Table of lattice parameter a, minimum direct gap and density for crystals with the rock-salt structure

For this report I calculated the lattice parameter a, minimum direct gap and density of 15 crystals with the rock-salt structure with r2SCAN+rVV10, using VASP, and the results are collected in the table. I did not calculate the mean atomic mass, since it can be worked out from the chemical formula alone.

\begin{tabular}{lrrrr}
\hline
crystal & a (Å) & mean atomic mass (u) & minimum direct gap (eV) & density (g/cm³) \\
\hline
TlI & 6.9680 & 165.64 & 2.283 & 6.5 \\
LuN & 4.7142 & 94.49 & 1.167 & 12.0 \\
AgBr & 5.7396 & 93.89 & 3.232 & 6.6 \\
LaN & 5.2888 & 76.46 & 0.160 & 6.9 \\
MgTe & 5.9250 & 75.95 & 2.849 & 4.9 \\
LiI & 5.9713 & 66.92 & 5.163 & 4.2 \\
InF & 5.4380 & 66.91 & 0.961 & 5.5 \\
CaSe & 5.9198 & 59.52 & 3.413 & 3.8 \\
NaBr & 5.8865 & 51.45 & 5.026 & 3.4 \\
LiBr & 5.4392 & 43.42 & 5.912 & 3.6 \\
KCl & 6.2348 & 37.27 & 5.821 & 2.0 \\
CaS & 5.6798 & 36.07 & 3.598 & 2.6 \\
KF & 5.2799 & 29.05 & 6.915 & 2.6 \\
LiCl & 5.0748 & 21.20 & 7.354 & 2.2 \\
LiF & 3.9719 & 12.97 & 10.381 & 2.7 \\
\hline
\end{tabular}

Of all the crystals in the table, LiF has the largest minimum direct gap (10.381 eV) and LaN the smallest (0.160 eV). Crystals with a larger minimum direct gap mostly have a lower mean atomic mass, though this is a tendency and not a strict rule. An example that breaks the pattern is AgBr compared with InF. Its minimum direct gap (3.232 eV) is larger than that of InF (0.961 eV), and still its mean atomic mass (93.89 u) is higher than the 66.91 u of InF. A further exception in my data is TlI compared with LaN. Although the minimum direct gap of TlI is larger (2.283 eV, against 0.160 eV for LaN), its mean atomic mass is higher, at 165.64 u compared with 76.46 u. For LiF 10.381 eV, LiCl 7.354 eV, LiBr 5.912 eV, LiI 5.163 eV, where only one element changes down a group, I found that the minimum direct gap goes down with each step.